Computed values of density of states near the Fermi level and work function: films with (110) faces

Values of density of states near the Fermi level and work function are given for 10 films with (110) faces. All were calculated with LDA in GPAW. All structures had been relaxed with PBEsol before these calculations.

```
crystal           crystal structure                     film  DOS within 0.2 eV of the Fermi level (states/eV per atom)  work function (eV)
Li3Al2Ga2In(110)                  –   9 Å, In at the surface                                                       0.22                 4.1
MnAu4(110)                     I4/m                    9.1 Å                                                       0.36                 5.1
LiMg2Pt(110)                Heusler                   11.3 Å                                                       0.40                 4.0
HfRu(110)                 CsCl type                    9.1 Å                                                       0.62                 4.6
TaNbMo2(110)                Heusler                    4.5 Å                                                       1.42                 4.7
BaHg(110)                 CsCl type                   17.3 Å                                                       0.81                 2.8
Sn(110)                           –  12 Å, Sn at the surface                                                       0.57                 4.6
Ti2C(110)                     Fd-3m                    6.4 Å                                                       0.79                 4.1
Co(110)                         fcc                    4.9 Å                                                       1.24                 3.8
TaWMo(110)                        –   9 Å, Ta at the surface                                                       0.76                 5.0
```

Across the table, the work function ranges from 2.8 eV for BaHg(110) to 5.1 eV for MnAu4(110). No clear relation between work function and density of states near the Fermi level is seen in this table.